The table lists 10 crystals that contain cadmium with their Poisson's ratio, volume per atom and Debye temperature. All values were calculated with PBEsol in VASP 6.6.1. Whether each crystal can be made is not shown by these calculations. Some exist only on paper.

```
crystal              Poisson's ratio  volume per atom (Å³)  elastic Debye temperature (K)
Cd4TeSe3 (Cm)                   0.37                29.677                            171
CdCoNiGe (P4mm)                 0.33                13.186                            348
Zn3CdO4 (R3m)                   0.40                12.830                            308
MgCd3Se2S2 (Cmm2)               0.37                25.890                            211
CdAs2O6 (P-31m)                 0.31                11.203                            491
Cd4TeSeS2 (I-42m)               0.37                27.816                            188
Y3CdN (Pm-3m)                   0.21                21.673                            381
SrCd2Si2 (I4/mmm)               0.30                21.932                            267
ZrCd2 (cubic Laves)             0.29                20.548                            289
Mg2ZnCdSe4 (P3m1)               0.36                25.711                            220
```

On the whole, a crystal with a larger volume per atom has a lower Debye temperature. This is a tendency, not a law. Compare Y3CdN and Zn3CdO4. Y3CdN has the larger volume per atom, 21.673 Å³ against 12.830 Å³. But its Debye temperature, 381 K, is higher than the 308 K of Zn3CdO4. For the 4 crystals that contain selenium, the Debye temperature averages 198 K. For all the others it averages 347 K.